Work function and surface energy across films with (001) faces

What this table holds is the work function and surface energy of 9 films with (001) faces. None of it is measured: every value comes from PBEsol calculations run in VASP 6.6.1.

| crystal | crystal structure | film | work function (eV) | surface energy (J/m²) |
|---|---|---|---|---|
| Ta4InTe4Se4(001) | F-43m | 16.5 Å | 4.652 | 0.27 |
| In2Cd(001) | C2/m | 7.6 Å | 4.115 | 0.44 |
| CaBi2(001) | Cmcm | 9.0 Å | 3.612 | 0.59 |
| Al5Co(001) | P2/m | 13.0 Å | 4.151 | 1.11 |
| MnAlGe(001) | P4/nmm | 17.5 Å | 4.644 | 1.48 |
| IrSi(001) | P2_13 | 9.5 Å | 4.770 | 1.60 |
| NiP2(001) | C2/c | 12.1 Å | 5.103 | 1.83 |
| CoP(001) | Pnma | 5.5 Å | 5.252 | 1.92 |
| Fe(001) | fcc | 6.8 Å | 4.905 | 3.07 |

Looking across the table, a larger work function tends to come with a higher surface energy. Compare Ta4InTe4Se4(001) with CaBi2(001). The work function is larger for Ta4InTe4Se4(001) (4.652 eV against 3.612 eV), but the surface energy of Ta4InTe4Se4(001) is lower (0.27 J/m² against 0.59 J/m²). For Ta4InTe4Se4(001) and MnAlGe(001) the work function barely differs (4.652 eV, 4.644 eV), whereas the surface energy clearly does (0.27 J/m², 1.48 J/m²). If you run down the column, Fe(001) has the highest surface energy at 3.07 J/m², and Ta4InTe4Se4(001) has the lowest at 0.27 J/m².